**Table of films that contain tantalum with work function and density of states near the Fermi level**

The following table holds work function and density of states near the Fermi level of 6 films that contain tantalum, as computed with optB88-vdW in SIESTA. Before these calculations, another method, PBE, relaxes the crystal structures.

```
crystal	crystal structure	film	work function (eV)	DOS within 0.2 eV of the Fermi level (states/eV per atom)
TiTa3(110)	Fm-3m	9.3 Å	4.35	1.6
Ti3Ta2Mo5(010)	–	12 Å, Ta at the surface	4.49	1.1
Ta2Ni(101)	I4/mcm	9.6 Å	4.01	1.1
LiZrTa(10-10)	P6_3/mmc	12.4 Å	2.98	1.1
TaIr3(111)	Cu3Au type	6.8 Å	4.95	0.8
Ta2NbC3(10-10)	P-3m1	11.0 Å	4.08	0.4
```

The work function does not follow the density of states near the Fermi level in any clear way here.